# Calculated band gap and formation energy of crystals that contain lithium

We report here the band gap and formation energy of 15 crystals that contain lithium. Each value comes from a PBEsol calculation run in VASP.

| crystal | band gap (eV) | formation energy (eV/atom) |
|---|---|---|
| Li4ZrTi3 (I4mm) | 0.00 | 0.1199 |
| Li2TiAu (P4/mmm) | 0.00 | 0.0155 |
| LiZnCu2 (Heusler) | 0.00 | -0.0855 |
| LiGdAl3 (I4mm) | 0.00 | -0.2804 |
| LiSbSe2 (P3m1) | 0.38 | -0.5290 |
| LiMgAs (P4/nmm) | 0.00 | -0.6775 |
| Li2CdSiSe4 (I-4) | 2.38 | -0.8004 |
| Li3WBr6 (Fm-3m) | 0.00 | -0.8288 |
| Li3Ag3I5Br (P3m1) | 1.38 | -0.8467 |
| LiSi2N3 (Cmc2_1) | 5.00 | -1.2932 |
| Li4NbZn3O8 (R-3m) | 0.00 | -1.9074 |
| NaLiCrO4 (Cmcm) | 2.60 | -2.0241 |
| LiTa2CuO6 (R-3) | 0.94 | -2.4352 |
| KLiSb2F12 (R-3m) | 5.01 | -2.5604 |
| LiLaTi2O6 (P4/mmm) | 1.98 | -3.1324 |

- At the upper end of the formation energy column stands Li4ZrTi3 with 0.1199 eV/atom. At the lower end stands LiLaTi2O6 with -3.1324 eV/atom.
- When the crystals are compared pairwise, the one with the higher formation energy mostly has the smaller band gap.
- Against this trend, LiSbSe2 has a higher formation energy than Li4NbZn3O8 (-0.5290 eV/atom versus -1.9074 eV/atom), and still the band gap of LiSbSe2 is larger: 0.38 eV against 0.00 eV.
- A further exception appears for Li2CdSiSe4 and LiTa2CuO6. Here Li2CdSiSe4 has a higher formation energy, -0.8004 eV/atom compared with -2.4352 eV/atom, but a band gap that is larger, 2.38 eV compared with 0.94 eV.

With PBEsol, calculated band gaps tend to be smaller than the measured values.